The following table summarises calculated effective hole mass and band gap for 11 crystals of three elements, obtained with rVV10 in VASP. The crystal structures were not relaxed with the method used for the properties but, in a preceding step, with PBEsol.

| crystal | structure | hole mass (mₑ) | band gap (eV) |
|---|---|---|---|
| Si6Ge7Sn | R3 | 0.12 | 0.63 |
| Sr2ZrO4 | I4/mmm | 1.47 | 3.29 |
| MgZnSe2 | P6_3mc | 0.31 | 1.46 |
| Al2SbAs | P-4m2 | 0.18 | 0.68 |
| YNbO4 | P2/c | 1.73 | 3.49 |
| MgSc2O4 | spinel | 1.13 | 3.87 |
| MgSc2Se4 | spinel | 0.40 | 1.01 |
| MgSc2S4 | spinel | 0.56 | 1.52 |
| Al3AsP2 | Imm2 | 0.36 | 1.49 |
| NaBiS2 | I4_1/amd | 0.14 | 0.83 |
| B2PN | I-42d | 0.54 | 2.51 |

On the whole, the band gap follows the effective hole mass, with crystals of larger effective hole mass mostly showing a larger band gap. A counterexample is provided by Sr2ZrO4, whose effective hole mass of 1.47 mₑ is larger than the 1.13 mₑ of MgSc2O4, while its band gap of 3.29 eV is smaller than that of MgSc2O4, which is 3.87 eV. Separating the table into the 3 crystals that contain oxygen and the rest gives mean values of the effective hole mass of 1.44 mₑ and 0.33 mₑ respectively.